Listed below are 15 crystals that contain oxygen with their minimum direct gaps, calculated in Elk at the PBEsol level. The geometries had been relaxed with PBE before the present calculations. The calculations do not determine the mean atomic mass, which the formula gives.

```json
[
  {"crystal": "ZrSnPb2O6", "structure": "P4/mmm", "minimum direct gap (eV)": 2.36, "mean atomic mass (u)": 72.03},
  {"crystal": "LuTaO4", "structure": "I-4m2", "minimum direct gap (eV)": 2.87, "mean atomic mass (u)": 69.99},
  {"crystal": "LuTaO4", "structure": "P-4m2", "minimum direct gap (eV)": 2.66, "mean atomic mass (u)": 69.99},
  {"crystal": "Ba2ZrSnO6", "structure": "P4/mmm", "minimum direct gap (eV)": 3.08, "mean atomic mass (u)": 58.06},
  {"crystal": "WO3", "structure": "ReO3 type", "minimum direct gap (eV)": 1.58, "mean atomic mass (u)": 57.96},
  {"crystal": "Na2HgO2", "structure": "I4/mmm", "minimum direct gap (eV)": 1.78, "mean atomic mass (u)": 55.71},
  {"crystal": "YTaO4", "structure": "P-4m2", "minimum direct gap (eV)": 2.79, "mean atomic mass (u)": 55.64},
  {"crystal": "Sr2ZrHfO6", "structure": "P4/mmm", "minimum direct gap (eV)": 3.63, "mean atomic mass (u)": 54.09},
  {"crystal": "CaHfO3", "structure": "cubic perovskite", "minimum direct gap (eV)": 3.85, "mean atomic mass (u)": 53.31},
  {"crystal": "SrZrO3", "structure": "Amm2", "minimum direct gap (eV)": 3.66, "mean atomic mass (u)": 45.37},
  {"crystal": "Y2O3", "structure": "P-3m1", "minimum direct gap (eV)": 4.30, "mean atomic mass (u)": 45.16},
  {"crystal": "GeSnO4", "structure": "Cmmm", "minimum direct gap (eV)": 0.55, "mean atomic mass (u)": 42.56},
  {"crystal": "ZrO2", "structure": "fluorite", "minimum direct gap (eV)": 3.66, "mean atomic mass (u)": 41.07},
  {"crystal": "CaO", "structure": "rock salt", "minimum direct gap (eV)": 3.94, "mean atomic mass (u)": 28.04},
  {"crystal": "TiSiO4", "structure": "Cmmm", "minimum direct gap (eV)": 1.02, "mean atomic mass (u)": 23.32}
]
```

In the table, the minimum direct gap of Y2O3 (4.30 eV) is the largest, and that of GeSnO4 (0.55 eV) the smallest. The table shows no clear relation between the mean atomic mass and the minimum direct gap.